Electron affinity and band gap of films that contain oxygen

Using VASP 6.6.1, the electron affinity and band gap of the 11 films that contain oxygen collected in this table were computed with PBE+D4. Before these calculations, the structures had been relaxed with PBE.

```
crystal,crystal structure,film,electron affinity (eV),band gap (eV)
CsClO4(001),F-43m,16.2 Å,1.8,5.204
Al2O3(100),C2/m,17.4 Å,2.5,4.294
LaBO3(010),P2_1/m,7.7 Å,2.6,3.648
Mg2ZnO3(010),Immm,4.3 Å,2.8,2.242
Al2CuAgO4(11-20),P-6m2,7.3 Å,3.6,1.016
Si5Se2O8(001),–,"9 Å, Se at the surface",4.1,2.389
SiO2(001),–,"9 Å, O at the surface",4.6,3.522
InHO2(100),Pmn2_1,10.0 Å,5.0,1.511
ZnO(10-10),wurtzite,14.2 Å,5.0,0.829
Ga2O3(100),C2/m,12.1 Å,5.0,1.978
Ag2O3(010),Fdd2,12.9 Å,6.4,0.211
```

- Among these crystals, CsClO4(001) has the largest band gap, 5.204 eV, and Ag2O3(010) the smallest band gap, 0.211 eV.
- In most cases, a larger band gap goes together with a smaller electron affinity.
- An exception is SiO2(001): its band gap (3.522 eV) is larger than that of Mg2ZnO3(010) (2.242 eV), yet its electron affinity, 4.6 eV, is larger than that of Mg2ZnO3(010) (2.8 eV).